### Table of maximum atomic spin moment and density of states near the Fermi level for point defects in crystals that contain chromium

The 10 point defects in crystals that contain chromium in this table are compared by maximum atomic spin moment and density of states near the Fermi level. The calculations used PBE and were run in SIESTA. The structures used here come from an earlier relaxation with PBEsol.

\begin{tabular}{lrrrr}
\hline
crystal & crystal structure & defect & max. spin moment of an atom (μB) & DOS within 0.4 eV of the Fermi level (states/eV per atom) \\
\hline
Cs2CrS2 & Ibam & 12.5\% Br & 4.052 & 0.3 \\
Mg6ZnCrO8 & P4/mmm & P-doped, cell of 32 atoms & 3.252 & 0.0 \\
VCr2O4 & spinel & V vacancy, cell of 27 atoms & 2.925 & 0.2 \\
Ti3CrN4 & Pm-3m & 25\% Cl & 2.898 & 0.5 \\
Cr3WO8 & Cmmm & O vacancy (site 1 of 3), cell of 23 atoms & 2.895 & 0.3 \\
Cr2CuSe4 & spinel & Ag-doped, cell of 28 atoms & 2.784 & 0.3 \\
ZrTi2Cr2N5 & R3m & 20\% C & 2.465 & 0.4 \\
TiCrN2 & P4/mmm & 25\% Mo & 2.276 & 0.5 \\
TiCrCN & R3m & 14.3\% W, +2\% biaxial strain in the (0001) plane & 1.994 & 0.5 \\
Nb2Cr2CN & P4mm & Al-doped, cell of 24 atoms & 0.289 & 0.5 \\
\hline
\end{tabular}

The maximum atomic spin moment ranges from 0.289 μB for Al-doped Nb2Cr2CN to 4.052 μB for Cs2CrS2 with 12.5% Br. Crystals with a larger maximum atomic spin moment tend to have a lower density of states near the Fermi level. Compare Ti3CrN4 with 25% Cl (maximum atomic spin moment 2.898 μB, density of states near the Fermi level 0.5 states/eV per atom) with ZrTi2Cr2N5 with 20% C (maximum atomic spin moment 2.465 μB, density of states near the Fermi level 0.4 states/eV per atom). The maximum atomic spin moment is larger for Ti3CrN4 with 25% Cl, but the density of states near the Fermi level is higher, contrary to the tendency. Averaged over the 5 crystals that contain nitrogen, the maximum atomic spin moment is 1.984 μB, compared with 3.182 μB for the rest. Compare the V vacancy in VCr2O4 and Ti3CrN4 with 25% Cl. Their maximum atomic spin moments, 2.925 μB and 2.898 μB, are close, while their densities of states near the Fermi level, 0.2 states/eV per atom and 0.5 states/eV per atom, differ markedly.